## Band gaps for a set of crystals of two elements

This table gives the band gaps of 11 crystals of two elements. The figures were calculated, using mBJ within VASP. The crystal structures had been relaxed beforehand with a different method, HSE06+D3. The column of mean atomic masses needs no calculation, since it comes straight from the formula.

```
crystal	structure	mean atomic mass (u)	band gap (eV)
CO2	Cmce	14.67	9.676
CF4	C2/c	17.60	15.558
CS2	Cmce	25.38	3.941
CS2	rutile	25.38	3.851
SiS2	CdI2 type	30.74	2.307
P2S3	P2_1/c	31.63	3.176
SnF4	C2/c	38.94	5.543
PbF4	C2/c	56.64	2.955
Al2Te5	C2/m	98.85	1.288
Ga2Te5	C2/m	111.06	0.759
HgI	I4/mmm	163.75	2.251
```

As a general trend, a crystal with a higher mean atomic mass tends to have a smaller band gap. Compare SnF4 with CS2 (rutile). The mean atomic mass is 38.94 u for SnF4 and 25.38 u for CS2 (rutile), so SnF4 has the higher mean atomic mass, but its band gap is larger: 5.543 eV against 3.851 eV.